The table below lists the density and formation energy of 14 crystals that contain tungsten. I calculated all values with r2SCAN+rVV10 in VASP.

```
crystal	density (g/cm³)	formation energy (eV/atom)
Nb2W2CN (P4mm)	12.556	-0.595
Ta2WMoP4 (Pmm2)	10.578	-0.773
ReWTeSe3 (P3m1)	9.423	-0.265
WTeSe (P6_3mc)	9.355	-0.315
W2Mo2Te5Se3 (P3m1)	8.358	-0.343
NbW2MoTe8 (P-6m2)	8.334	-0.240
ReWSeS3 (P3m1)	8.184	-0.610
WMoSi4 (P4/mmm)	8.142	-0.415
WMo3Te7Se (Pm)	7.806	-0.275
WMo2Te4Se2 (P3m1)	7.798	-0.363
W4TeS7 (R3m)	7.759	-0.849
WMoTe2S2 (P3m1)	7.756	-0.539
WMo3O8 (Pmm2)	7.353	-2.100
WMoSn2Se8 (Imm2)	6.863	-0.308
```

There is no obvious pattern connecting the formation energy with the density in this set. Averaging the formation energy gives −0.354 eV/atom for the 7 crystals that contain selenium and −0.787 eV/atom for all the others.